A table of density and volume per atom for crystals of space group Pnma

This table lists the density and volume per atom of 9 crystals of space group Pnma. The values were calculated with LDA in VASP 6.6.1. The calculations did not produce the mean atomic mass. It was worked out from the formula.

| crystal | density (g/cm³) | mean atomic mass (u) | volume per atom (Å³) |
|---|---|---|---|
| RuP | 8.5 | 66 | 13.0 |
| Sb2S3 | 5.0 | 68 | 22.7 |
| BaZrS3 | 4.5 | 65 | 23.9 |
| GeSe | 5.9 | 76 | 21.4 |
| HfO2 | 12.4 | 70 | 9.4 |
| SrHfO3 | 8.0 | 63 | 13.1 |
| PtGe | 14.0 | 134 | 15.9 |
| SnS | 5.5 | 75 | 22.7 |
| BaH2 | 4.5 | 46 | 17.3 |

The 3 crystals that contain sulfur have a mean density of 5.0 g/cm³. The other crystals have a mean density of 8.9 g/cm³. The columns for volume per atom and density show a trend. The density mostly decreases as the volume per atom increases. One exception can be seen when SnS is compared with BaH2. SnS has the larger volume per atom, 22.7 Å³ against 17.3 Å³. But its density is higher, 5.5 g/cm³ against 4.5 g/cm³. SnS has the larger volume per atom, but it is still denser than BaH2. The reason is that its atoms are heavier on average. The mean atomic mass is 75 u for SnS and 46 u for BaH2. Density is mean atomic mass divided by volume per atom, so the heavier atoms decide it. Another case is PtGe compared with RuP. Here PtGe has 15.9 Å³ for the volume per atom and RuP has 13.0 Å³. For the density, the value of PtGe is 14.0 g/cm³ and that of RuP is 8.5 g/cm³. This means that PtGe has the larger volume per atom but a higher density. The atoms of PtGe take up more room than those of RuP. Even so, PtGe is the denser crystal. Its mean atomic mass is 134 u, against 66 u for RuP. Since density is mass per volume, this difference in mass explains the result.